# Aluminium vacancies in crystals that contain ruthenium, with calculated defect formation energy and density of states near the Fermi level

The defect formation energy and density of states near the Fermi level listed here for 9 aluminium vacancies in crystals that contain ruthenium are calculated values. We obtained them with PBEsol in VASP.

```
crystal	crystal structure	defect	defect formation energy (eV)	DOS within 0.4 eV of the Fermi level (states/eV per atom)
AlCoNiRu	F-43m	Al vacancy, cell of 31 atoms	3.4	1.35
AlGaRu2	P4/mmm	Al vacancy, cell of 31 atoms	4.4	0.88
Al2CoRu	Heusler	Al vacancy, cell of 31 atoms	4.4	0.87
AlRu	CsCl type	Al vacancy, cell of 31 atoms	4.6	0.85
TiNbAl2Ru4	P4/mmm	Al vacancy (site 1 of 2), cell of 31 atoms	5.2	0.74
Al6CuRu5	Cmmm	Al vacancy (next to 6 Al and 8 Ru), cell of 23 atoms	4.7	0.67
Al4NiRhRu2	Pmm2	Al vacancy (next to 6 Al, 2 Rh and 6 Ru), cell of 31 atoms	4.5	0.52
Al2Ru	P4/mmm	Al vacancy, cell of 23 atoms	2.4	0.44
Al8Cu2PtRu	C222	Al vacancy (next to 11 Al, 2 Cu, 1 Pt and 1 Ru), cell of 35 atoms	1.7	0.41
```

Knowing the density of states near the Fermi level of a crystal in this table tells you little about its defect formation energy. Of the crystals listed, the Al vacancy in TiNbAl2Ru4 has the highest defect formation energy (5.2 eV) and the Al vacancy in Al8Cu2PtRu the lowest (1.7 eV).

Defect energies in this set are for neutral defects, with atoms exchanged with the pure elements.